## Calculated Poisson's ratio and elastic constant C13 of crystals of space group P4/mmm that contain ruthenium

The table lists the Poisson's ratio and elastic constant C13 of 14 crystals of space group P4/mmm that contain ruthenium, calculated with PET-OMAD-S in UPET.

```
crystal      Poisson's ratio  C13 (GPa)
Be2PtRu                0.302        144
Nb2CuRu                0.388        170
TiNb2Ru3               0.366        202
TiAl2Ru3               0.288        136
Al2CoRu                0.251        133
TiNbAl2Ru4             0.278        133
TiNbRu6                0.324        221
Ti2Al2RhRu3            0.283        123
ZnRu2Si                0.304        153
Co2RuSi3               0.333        163
CuRu                   0.409        174
Ta2NbRu3               0.366        209
AlGaRu2                0.301        161
TaNb2Ru3               0.383        208
```

A higher elastic constant C13 mostly goes with a higher Poisson's ratio. An exception is seen for TiNbRu6 and Nb2CuRu: TiNbRu6 has the higher elastic constant C13 of the two (221 GPa against 170 GPa), yet its Poisson's ratio is lower (0.324 against 0.388). The tendency is also broken by Ta2NbRu3 and CuRu: the elastic constant C13 is higher for Ta2NbRu3 (209 GPa) than for CuRu (174 GPa), yet the Poisson's ratio of Ta2NbRu3, 0.366, is lower than the 0.409 found for CuRu. Values of the Poisson's ratio range from 0.251 for Al2CoRu to 0.409 for CuRu. A mean Poisson's ratio of 0.280 is obtained for the 5 crystals that contain aluminium, compared with 0.353 for the rest.